### The mean nearest-neighbour distance and band gap of crystals that contain phosphorus

We calculated the mean nearest-neighbour distance and band gap of 12 crystals that contain phosphorus with TPSS, using VASP, and collect the results here.

| crystal | structure | mean nearest-neighbour distance (Å) | band gap (eV) |
|---|---|---|---|
| AlGa3P2N2 | P3m1 | 2.0758 | 0.0 |
| Al3SbPN | P3m1 | 2.1859 | 0.0 |
| B6Sb5P | P3m1 | 2.1945 | 0.5 |
| In3AsPN | Cm | 2.3634 | 0.0 |
| Ga6SbP5 | P3m1 | 2.3982 | 0.0 |
| Al5SbP4 | I-4 | 2.4070 | 1.5 |
| TaNbP2 | P4/mmm | 2.5264 | 0.0 |
| Al3Sb2P | P3m1 | 2.5287 | 0.5 |
| GaIn5As4P2 | Cm | 2.5661 | 0.0 |
| KP2 | cubic Laves | 2.9567 | 0.0 |
| LaP | rock salt | 3.0257 | 0.0 |
| In7P | P-6m2 | 3.2264 | 0.0 |

Of all the crystals listed, In7P has the largest mean nearest-neighbour distance (3.2264 Å) and AlGa3P2N2 the smallest (2.0758 Å). Knowing the band gap of a crystal here tells you little about its mean nearest-neighbour distance.